### Films with (001) faces that contain tellurium: calculated ionisation energy, electron affinity and surface energy

Calculated ionisation energy, electron affinity and surface energy are given below for 6 films with (001) faces that contain tellurium. All values were obtained with PBEsol using GPAW.

```json
[
  {"crystal": "RbAuTe(001)", "crystal structure": "Pmma", "film": "21.6 Å", "ionisation energy (eV)": 3.51, "electron affinity (eV)": 2.68, "surface energy (J/m²)": 0.1},
  {"crystal": "GeTe(001)", "crystal structure": "P4/nmm", "film": "17.7 Å", "ionisation energy (eV)": 4.52, "electron affinity (eV)": 4.16, "surface energy (J/m²)": 0.3},
  {"crystal": "Pb3Te2Se(001)", "crystal structure": "Immm", "film": "20.1 Å", "ionisation energy (eV)": 4.54, "electron affinity (eV)": 4.49, "surface energy (J/m²)": 0.4},
  {"crystal": "PbTe(001)", "crystal structure": "rock salt", "film": "19.3 Å", "ionisation energy (eV)": 4.63, "electron affinity (eV)": 3.74, "surface energy (J/m²)": 0.2},
  {"crystal": "CaTe(001)", "crystal structure": "rock salt", "film": "15.7 Å", "ionisation energy (eV)": 4.63, "electron affinity (eV)": 3.09, "surface energy (J/m²)": 0.4},
  {"crystal": "TeO2(001)", "crystal structure": "P4_32_12", "film": "5.6 Å", "ionisation energy (eV)": 5.93, "electron affinity (eV)": 4.88, "surface energy (J/m²)": 1.0}
]
```

In terms of surface energy, TeO2(001) comes top with 1.0 J/m² and RbAuTe(001) bottom with 0.1 J/m². As a rule, though not always, a higher surface energy comes with a larger electron affinity. CaTe(001) and GeTe(001) run against this trend. The surface energy of CaTe(001) is higher (0.4 J/m² versus 0.3 J/m²), while its electron affinity is smaller (3.09 eV versus 4.16 eV).